Results for crystals that contain nitrogen: c-axis lattice thermal conductivity at 300 K, density and mean nearest-neighbour distance

Using UPET 0.3.1, PET-OMat-S calculations were carried out for 18 crystals that contain nitrogen. The table holds their calculated c-axis lattice thermal conductivity at 300 K, density and mean nearest-neighbour distance.

```
crystal             c-axis lattice thermal conductivity at 300 K (W/(m K))  density (g/cm³)  mean nearest-neighbour distance (Å)
Li2CN2 (I4/mmm)                                                      13.20              1.5                                1.573
B3PN2 (I-4m2)                                                       105.20              3.3                                1.674
Ca2ZnN2 (I4/mmm)                                                     10.52              3.5                                2.066
GaAl3N4 (P3m1)                                                       71.63              3.9                                1.914
Al2GaBN4 (I-4)                                                       48.86              4.1                                1.739
Sc2InN3 (P3m1)                                                       24.42              4.5                                2.122
ScAlGa2N4 (P-4m2)                                                    33.55              4.6                                1.973
Al2Ga3N5 (R3m)                                                       68.49              4.9                                1.931
Al3Ga2InN6 (P3m1)                                                    49.01              4.9                                1.940
Al2GaInN4 (I-4)                                                      45.86              5.1                                1.949
Al2GaN3 (I4/mmm)                                                     16.30              5.2                                2.038
ScGa5N6 (P-4m2)                                                      46.06              5.4                                1.987
GaAlN2 (R-3m)                                                        12.80              5.7                                2.069
Ga8AsN7 (P3m1)                                                       40.92              5.8                                2.007
AlGa2In2N5 (I-4m2)                                                   41.63              5.9                                2.004
AlGaIn2N4 (I-4)                                                      43.50              5.9                                1.989
InAlN2 (R-3m)                                                         8.49              6.6                                2.155
AlIn2N3 (P-3m1)                                                       5.27              7.2                                2.223
```

Where the c-axis lattice thermal conductivity at 300 K was higher, the mean nearest-neighbour distance was usually smaller. Against this, ScGa5N6 had a higher c-axis lattice thermal conductivity at 300 K than Li2CN2 (46.06 W/(m K) and 13.20 W/(m K)), while its mean nearest-neighbour distance was larger (1.987 Å and 1.573 Å).